**Computed values for crystals of space group Pnnm: lattice parameter c, volume per atom and lattice parameter b**

The table lists the lattice parameter c, volume per atom and lattice parameter b of 6 crystals of space group Pnnm, calculated with TPSS in VASP.

```
crystal,c (Å),volume per atom (Å³),b (Å)
PtSi2,2.80,15.93,6.0505
PtGe2,2.93,17.85,6.2793
RuSb2,3.19,21.39,6.7187
FeS2,3.38,13.59,5.4169
FeTe2,3.87,21.05,6.2307
RuTe2,4.04,23.16,6.4455
```

Crystals with a larger volume per atom tend to have a larger lattice parameter b as well, though not without exception. Not every pair follows the tendency. FeTe2 has the larger volume per atom (21.05 Å³, compared with 17.85 Å³ for PtGe2), yet its lattice parameter b is smaller (6.2307 Å, compared with 6.2793 Å).